### Table of films that contain hafnium with their band gap, electron affinity and ionisation energy

For 6 films that contain hafnium, the table gives the band gap, electron affinity and ionisation energy that vdW-DF-cx calculations in SIESTA yield. The crystal structures come from an earlier relaxation with PBEsol.

| crystal | crystal structure | film | band gap (eV) | electron affinity (eV) | ionisation energy (eV) |
|---|---|---|---|---|---|
| HfO2(100) | Pca2_1 | 10.4 Å | 4.138 | 2.95 | 7.09 |
| HfTiO4(010) | P2_12_12 | 5.1 Å | 2.992 | 3.61 | 6.60 |
| ZrHfO4(110) | I4_1/a | 5.4 Å | 2.835 | 2.34 | 5.17 |
| HfSiO4(110) | F-43m | 8.7 Å | 0.825 | 4.85 | 5.67 |
| HfSiC2(11-20) | – | 10 Å, Hf at the surface | 0.784 | 2.74 | 3.52 |
| Hf2TiSi3C6(11-20) | – | 10 Å, Ti at the surface | 0.542 | 3.31 | 3.85 |

Crystals with a higher ionisation energy mostly have a larger band gap as well. Compare HfSiO4(110) with ZrHfO4(110): the ionisation energy is 5.67 eV for HfSiO4(110) and 5.17 eV for ZrHfO4(110), while the band gap is 0.825 eV and 2.835 eV. So the crystal with the higher ionisation energy here has the smaller band gap. The 3 crystals that contain silicon have a mean ionisation energy of 4.35 eV, the others a mean of 6.29 eV.